# Calculated net spin moments per atom of crystals that contain oxygen

We calculated the net spin moments per atom of 7 crystals that contain oxygen with TPSS as implemented in VASP, and the table that follows reports the values obtained. Before these calculations, the crystal structures had been relaxed with r2SCAN. No calculation was needed for the mean atomic mass, which is obtained directly from the chemical formula.

| crystal | structure | net moment per atom (μB) | mean atomic mass (u) |
|---|---|---|---|
| Ca2Mn3O8 | C2/m | 0.692 | 29 |
| V3MoO8 | C2/m | 0.407 | 31 |
| VInO3 | R3c | 0.400 | 43 |
| Y3VO6 | P-62m | 0.200 | 41 |
| HfVO4 | R-3m | 0.167 | 49 |
| Hf2NbVO8 | I-4 | 0.167 | 52 |
| HfVO4 | P-42_1m | 0.167 | 49 |

Although the net spin moment per atom is almost identical for V3MoO8 (0.407 μB) and VInO3 (0.400 μB), their mean atomic mass differs markedly, at 31 u against 43 u. As a rule, though not without exceptions, the crystals with a larger net spin moment per atom are those with a lower mean atomic mass. One pair that departs from this trend is VInO3 and Y3VO6. Although the net spin moment per atom of VInO3 is larger (0.400 μB compared with 0.200 μB), its mean atomic mass of 43 u is higher than the 41 u found for Y3VO6. If only the 3 crystals that contain hafnium are considered, the average net spin moment per atom is 0.167 μB, whereas the other crystals give an average of 0.425 μB.